Here the mean nearest-neighbour distance and surface energy of 8 films with (0001) faces are shown. Each value was calculated in UPET, with PET-MAD-S 1.6 as the method.

```
crystal	crystal structure	film	mean nearest-neighbour distance (Å)	surface energy (J/m²)
Ag(0001)	hcp	9.6 Å	2.90	0.9
Ag3Au(0001)	P6_3/mmc	9.4 Å	2.90	0.9
Ag3Au2(0001)	R-3m	11.8 Å	2.92	1.0
ScZn3(0001)	P6_3/mmc	8.8 Å	2.68	1.3
Cu9Au2Pt(0001)	P-3m1	12.8 Å	2.58	1.4
Ti3Sn(0001)	P6_3/mmc	9.4 Å	2.82	1.7
Ti(0001)	hcp	18.3 Å	2.82	2.2
Ru3Mo(0001)	P6_3/mmc	6.5 Å	2.60	2.7
```

The smallest mean nearest-neighbour distance in this set, 2.58 Å, belongs to Cu9Au2Pt(0001), and the largest mean nearest-neighbour distance, 2.92 Å, belongs to Ag3Au2(0001). When the crystals are compared in pairs, the one with the higher surface energy usually has the smaller mean nearest-neighbour distance. An exception to this tendency is formed by Ti(0001) and Cu9Au2Pt(0001). The surface energy of Ti(0001) is higher (2.2 J/m² against 1.4 J/m²), yet its mean nearest-neighbour distance (2.82 Å) is larger than that of Cu9Au2Pt(0001) (2.58 Å).